Calculated mean nearest-neighbour distance, density of states near the Fermi level and lattice parameter c of crystals of space group Cmmm that contain nitrogen

The table gives the mean nearest-neighbour distance, density of states near the Fermi level and lattice parameter c calculated for 10 crystals of space group Cmmm that contain nitrogen. The calculations were performed with VASP 6.6.1 at the r2SCAN level.

| crystal | mean nearest-neighbour distance (Å) | DOS within 0.2 eV of the Fermi level (states/eV per atom) | c (Å) |
|---|---|---|---|
| Nb4CN3 | 2.1810 | 0.372 | 3.1435 |
| Hf2TaN | 2.1944 | 0.396 | 3.0658 |
| HfW2N | 2.1517 | 0.653 | 3.0969 |
| Hf3TiN4 | 2.2247 | 0.348 | 3.1586 |
| Zr3HfN4 | 2.2637 | 0.317 | 3.2279 |
| YScGa2N4 | 2.2297 | 0.071 | 3.1991 |
| ZrHfTi2N4 | 2.1961 | 0.414 | 3.1273 |
| Ti4CN | 2.0908 | 0.523 | 3.0827 |
| V4CN3 | 2.0311 | 0.745 | 2.9217 |
| Hf4CN | 2.2437 | 0.407 | 3.2924 |

Among the crystals considered, V4CN3 has the highest density of states near the Fermi level, at 0.745 states/eV per atom, while the lowest density of states near the Fermi level, 0.071 states/eV per atom, is obtained for YScGa2N4. In most cases, the mean nearest-neighbour distance is smaller where the density of states near the Fermi level is higher. A deviation is observed for ZrHfTi2N4 compared with Nb4CN3. Its density of states near the Fermi level is higher (0.414 states/eV per atom against 0.372 states/eV per atom), but its mean nearest-neighbour distance (2.1961 Å) is larger than that of Nb4CN3 (2.1810 Å).